**The lattice parameter b and minimum direct gap of crystals of space group Pm**

The table below lists the lattice parameter b and minimum direct gap of 11 crystals of space group Pm, as calculated with LDA in Quantum ESPRESSO.

```
crystal     b (Å)  minimum direct gap (eV)
HfSiC2      3.219                      0.7
AlIn7As2P6  4.123                      0.5
ZrMoO5      3.736                      1.0
GeSn5N8     3.347                      0.4
GaAl3N4     3.107                      3.7
Ge2SiN4     3.005                      3.2
TaVO5       3.598                      1.3
Hf5GeN8     3.457                      1.4
GaAl3As4    3.975                      1.1
Si2Ge3SnN8  3.056                      2.4
In7BAs2P6   4.049                      0.1
```

No crystal in the table exceeds GaAl3N4 in minimum direct gap, which reaches 3.7 eV there, and none falls below In7BAs2P6, at 0.1 eV. There is a tendency for lattice parameter b and minimum direct gap to run in opposite directions: a larger lattice parameter b generally comes with a smaller minimum direct gap. Not every pair fits, however. For GaAl3As4 and GeSn5N8 the lattice parameter b is 3.975 Å and 3.347 Å, and the minimum direct gap is 1.1 eV and 0.4 eV, so the larger lattice parameter b here goes with the larger minimum direct gap. If we separate the 5 crystals that contain nitrogen from the rest, we find a mean minimum direct gap of 2.2 eV for them and of 0.8 eV for the others.